The table below listed the transverse speed of sound and bulk modulus of 11 crystals of two elements, all calculated with LDA in CP2K.

\begin{tabular}{lrrr}
\hline
crystal & structure & transverse speed of sound (km/s) & bulk modulus (GPa) \\
\hline
MnZn3 & Cu3Au type & 2.8 & 120 \\
Sn3P4 & P6\_3/m & 1.9 & 45 \\
ZnP4 & P2\_1/c & 3.3 & 73 \\
CaAl2 & cubic Laves & 4.2 & 60 \\
AsI3 & P-31m & 1.1 & 14 \\
SnS2 & I-42d & 1.8 & 24 \\
GeS & rock salt & 3.5 & 76 \\
AlN & rock salt & 7.6 & 267 \\
InAs & zinc blende & 2.2 & 59 \\
Ge3Sn & P-4m2 & 2.7 & 63 \\
Ge3Sn5 & P-43m & 2.4 & 52 \\
\hline
\end{tabular}

The table showed a tendency for the transverse speed of sound to be higher in crystals whose bulk modulus was higher. This did not hold for MnZn3 and CaAl2. Although the bulk modulus was higher for MnZn3 (120 GPa) than for CaAl2 (60 GPa), the transverse speed of sound of MnZn3 (2.8 km/s) was lower than that of CaAl2 (4.2 km/s). The transverse speed of sound was highest for AlN and lowest for AsI3, with values of 7.6 km/s and 1.1 km/s.